### Formation energy, mean nearest-neighbour distance and density for a set of crystals of space group Cm

Using Quantum ESPRESSO 7.5 with PBEsol, formation energy, mean nearest-neighbour distance and density were computed for 12 crystals of space group Cm, and these values make up the table below. Unlike the other columns, the mean atomic mass comes from the chemical formula, not from the calculations.

\begin{tabular}{lrrrr}
\hline
crystal & formation energy (eV/atom) & mean atomic mass (u) & mean nearest-neighbour distance (Å) & density (g/cm³) \\
\hline
CdPbSe2 & -0.4984 & 119 & 2.872 & 7.87 \\
TlGeI2Br & -0.6320 & 122 & 2.762 & 5.24 \\
TaNb3Sb2As2 & -0.4297 & 107 & 2.641 & 9.37 \\
Mg4Te3S & -0.9389 & 64 & 2.620 & 3.52 \\
Si7Ge4Sn & 0.0685 & 50 & 2.396 & 3.83 \\
TaNb3As2N2 & -0.7937 & 80 & 2.326 & 9.61 \\
CoNi2PdSi8 & -0.4436 & 42 & 2.318 & 5.21 \\
MgCd2Hg3O6 & -0.8734 & 79 & 2.127 & 8.17 \\
Si2GeC & 0.1674 & 35 & 2.023 & 3.96 \\
Ga5InN6 & -0.4843 & 46 & 1.958 & 6.32 \\
Al4GaIn2BN8 & -0.7845 & 33 & 1.826 & 4.96 \\
Sc2AlB5N8 & -1.0844 & 18 & 1.568 & 3.35 \\
\hline
\end{tabular}

If the rows are compared pairwise, the one with the higher density usually also has the higher mean atomic mass. Against the tendency, TaNb3As2N2 combines a higher density than TlGeI2Br (9.61 g/cm³ against 5.24 g/cm³) with a mean atomic mass that is lower (80 u against 122 u). Although its atoms are heavier, TlGeI2Br is the less dense of the two. The reason is that they take up more room: the volume per atom is 38.7 Å³ for TlGeI2Br against 13.8 Å³ for TaNb3As2N2, and density is the mean atomic mass divided by the volume per atom.